Results for crystals of four elements: minimum optical phonon frequency and density

Here we have 13 crystals of four elements. Their minimum optical phonon frequency and density were computed with HSE06, using the unnamed plane-wave code.

```
crystal     structure  min. optical phonon at Γ (cm⁻¹)  density (g/cm³)
CdSnAsP           R3m                             49.8             5.14
LiAl2AgSe4        I-4                             50.7             4.19
Lu2TaN3O         Immm                           -266.6            10.60
NiAuSnSb         P3m1                             76.8            10.44
InP2BrO4       P4/mmm                           -466.1             5.19
SiSnPb2P4         I-4                             33.8             5.73
LuScAs2O8       I-4m2                            103.6             5.69
Sb4TeSO4         Cmmm                           -135.7             6.86
SrCuAuGe2       I-4m2                             40.5             8.14
HfNbMo2N4      P4/mmm                           -262.4            10.29
Al2CuAsS2       I-4m2                             80.4             3.54
AlB3As3N         P3m1                           -267.3             4.55
Zn2GaPN4          I-4                            178.2             5.62
```

Knowing the minimum optical phonon frequency of a crystal here tells you little about its density. The minimum optical phonon frequency runs from -466.1 cm⁻¹ for InP2BrO4 up to 178.2 cm⁻¹ for Zn2GaPN4.

In the table, a negative frequency marks an imaginary one. An imaginary frequency means the structure is not stable in this form.